# Lattice parameter c, maximum atomic spin moment and band gap on the k-point mesh of crystals of space group P4_2/mnm that contain fluorine

For 13 crystals of space group P4_2/mnm that contain fluorine we calculated lattice parameter c, maximum atomic spin moment and band gap on the k-point mesh with PBE+U, using VASP 6.6.1, and collected the results in the table. A gap below 0.1 eV counts as zero.

| crystal | c (Å) | max. spin moment of an atom (μB) | gap on the k-point mesh (eV) |
|---|---|---|---|
| Mn2CuF6 | 9.95 | 4.63 | 0.00 |
| MnTl2F6 | 10.57 | 4.47 | 0.00 |
| CrAu2F6 | 10.69 | 2.92 | 0.00 |
| Zn2FeF6 | 9.71 | 3.79 | 2.15 |
| MnHg2F6 | 10.78 | 4.66 | 0.33 |
| Li2VF6 | 9.12 | 0.99 | 2.18 |
| Mn2HgF6 | 10.39 | 4.67 | 1.50 |
| FeCu2F6 | 9.66 | 4.36 | 0.00 |
| NiCu2F6 | 9.40 | 1.83 | 0.00 |
| Li2CrF6 | 9.01 | 2.02 | 1.69 |
| Fe2SnF6 | 10.35 | 3.78 | 3.60 |
| CrCu2F6 | 9.65 | 2.96 | 0.00 |
| TlNi2F6 | 9.90 | 1.84 | 0.00 |

For the maximum atomic spin moment, the two ends of the table are Li2VF6 at 0.99 μB and Mn2HgF6 at 4.67 μB. There is a tendency for the maximum atomic spin moment to be larger in crystals whose lattice parameter c is larger.

The tendency does not hold for CrAu2F6 and Mn2CuF6. The lattice parameter c of CrAu2F6 is larger, at 10.69 Å against 9.95 Å, but its maximum atomic spin moment is smaller: 2.92 μB against 4.63 μB. A close match in lattice parameter c does not mean a close maximum atomic spin moment: Mn2CuF6 (9.95 Å, 4.63 μB) and TlNi2F6 (9.90 Å, 1.84 μB) show this.